We calculated the maximum shift of a host atom, density of states near the Fermi level and outward shift of the neighbours of 11 titanium vacancies with r2SCAN in the unnamed plane-wave code and list the results below.

| crystal | crystal structure | defect | max. shift of a host atom (Å) | DOS within 0.4 eV of the Fermi level (states/eV per atom) | mean outward shift of neighbours (Å) |
|---|---|---|---|---|---|
| Hf3Ti3C2N4 | Cm | Ti vacancy (next to 3 C and 3 N), cell of 35 atoms | 0.2 | 0.242 | 0.11 |
| Ti3CN2 | C2/m | Ti vacancy (site 3 of 4), cell of 35 atoms | 0.1 | 0.281 | 0.07 |
| Zr2Ti3N5 | R-3m | Ti vacancy (site 1 of 2), cell of 39 atoms | 0.1 | 0.349 | 0.10 |
| Ti3Al2W3C4 | P-3m1 | Ti vacancy (6-fold site), cell of 47 atoms | 0.1 | 0.360 | 0.03 |
| HfTi3Si8 | C222 | Ti vacancy (site 2 of 2), cell of 35 atoms | 0.1 | 0.371 | -0.03 |
| Ti3VSi2C2 | P3m1 | Ti vacancy (site 2 of 3), cell of 31 atoms | 0.1 | 0.449 | 0.07 |
| TiAl2 | Cmmm | Ti vacancy, cell of 35 atoms | 0.1 | 0.468 | -0.03 |
| TiB | Pnma | Ti vacancy, cell of 31 atoms | 0.1 | 0.540 | 0.03 |
| TiP | rock salt | Ti vacancy, cell of 31 atoms | 0.1 | 0.573 | -0.05 |
| Ti5Ga4 | P6_3/mcm | Ti vacancy (14-fold site), cell of 35 atoms | 0.1 | 0.947 | -0.01 |
| TiCu | P4/mmm | Ti vacancy, cell of 31 atoms | 0.2 | 1.146 | -0.05 |

The Ti vacancy in TiCu has the highest density of states near the Fermi level in the table, at 1.146 states/eV per atom, and the Ti vacancy in Hf3Ti3C2N4 the lowest, at 0.242 states/eV per atom. Crystals with a higher density of states near the Fermi level tend to have a smaller outward shift of the neighbours. The Ti vacancy in TiB is an exception: its density of states near the Fermi level is higher than that of the Ti vacancy in HfTi3Si8 (0.540 states/eV per atom against 0.371 states/eV per atom), yet its outward shift of the neighbours is larger (0.03 Å against -0.03 Å). Averaged over the 3 crystals that contain nitrogen, the density of states near the Fermi level is 0.291 states/eV per atom, against 0.607 states/eV per atom for the rest.